## Crystals that contain oxygen, calculated band gap and volume per atom

This section collects band gap and volume per atom for 15 crystals that contain oxygen. All values are my own PBE results from VASP.

```
crystal             band gap (eV)  volume per atom (Å³)
Hf2SiSnO8 (Pmm2)              3.4                26.386
MgCdSn2O4 (P3m1)              0.0                18.043
Sr2ZrO4 (I4/mmm)              3.2                15.806
Ba2Ti2SO5 (Pmm2)              1.3                15.652
Ca4Al6O13 (I-43m)             3.9                15.189
MoO3 (ReO3 type)              0.0                13.924
NbWO5 (Pmmm)                  0.0                13.771
NaLiMg2V2O8 (Amm2)            3.5                11.736
NbW3O8 (P2/m)                 0.0                11.482
Ga3O4 (Fd-3m)                 0.0                11.461
HfNbO4 (P2_1/m)               0.0                11.229
NaLiIr2O4 (P2/m)              1.3                10.945
Li3VO4 (Pmn2_1)               3.9                10.863
TiTaO4 (P2_1/c)               0.0                10.570
Mg6ZnO7 (R-3m)                3.3                 9.668
```

The volume per atom ranges from 9.668 Å³ for Mg6ZnO7 to 26.386 Å³ for Hf2SiSnO8. The band gap and the volume per atom do not follow each other in any clear way here. I expect the band gaps from PBE to be smaller than measured ones, as is usual for this method.